I ran vdW-DF-cx calculations in SIESTA for 12 crystals that contain cadmium, and the table gives their Young's modulus and elastic constant C12.

```
crystal       structure  Young's modulus (GPa)  C12 (GPa)
Sc3CdC            Pm-3m                  132.9         77
Cd6Mo             Fm-3m                  102.7         70
MgCdSe2            R-3m                   97.1         40
Cd2AgAu         Heusler                   75.2        108
SrCdSnH2           P3m1                   69.9         40
In2CdSiAs4        I-42m                   68.2         43
AlCdSbSe            R3m                   55.5         36
In2CdSe4            I-4                   41.9         29
CdSe        zinc blende                   38.8         54
Cd2HgSeS2          P3m1                   35.9         46
RbCdSb           P4/nmm                   34.0         14
In2CdTe4            I-4                   33.5         26
```

The elastic constant C12 is highest for Cd2AgAu (108 GPa) and lowest for RbCdSb (14 GPa). Crystals with a higher elastic constant C12 mostly have a higher Young's modulus as well. CdSe does not follow this: its elastic constant C12 is higher than that of MgCdSe2 (54 GPa against 40 GPa), yet its Young's modulus is lower (38.8 GPa against 97.1 GPa).